**Computed minimum direct gaps of crystals of three elements**

Below you will find minimum direct gaps of 12 crystals of three elements. The numbers come from PBE0@PBE calculations run in GPAW 26.7.0. Structural relaxation was done separately and earlier, with PBE. The average atomic mass needs no calculation of this kind, since the formula fixes it.

| crystal | minimum direct gap (eV) | mean atomic mass (u) |
|---|---|---|
| CaBe3O4 (P-62c) | 6.20 | 16 |
| Li5HfP3 (C2/c) | 2.56 | 34 |
| YAsO4 (I4_1/amd) | 6.40 | 38 |
| LaGaO3 (P6_3/mmc) | 4.79 | 51 |
| HfGeO4 (I4_1/a) | 6.70 | 53 |
| KInS2 (R-3m) | 3.55 | 55 |
| LuAlS3 (C2/m) | 3.62 | 60 |
| NaAuO2 (C2/m) | 3.92 | 63 |
| La2SO2 (P-3m1) | 5.52 | 68 |
| RbLuO2 (R-3m) | 6.02 | 73 |
| Zn2TeSe (R3m) | 1.99 | 84 |
| CsSrBr3 (P1) | 6.26 | 92 |

The largest minimum direct gap in the table belongs to HfGeO4, at 6.70 eV, and the smallest to Zn2TeSe, at 1.99 eV. We could not find any clear link between mean atomic mass and minimum direct gap in these results.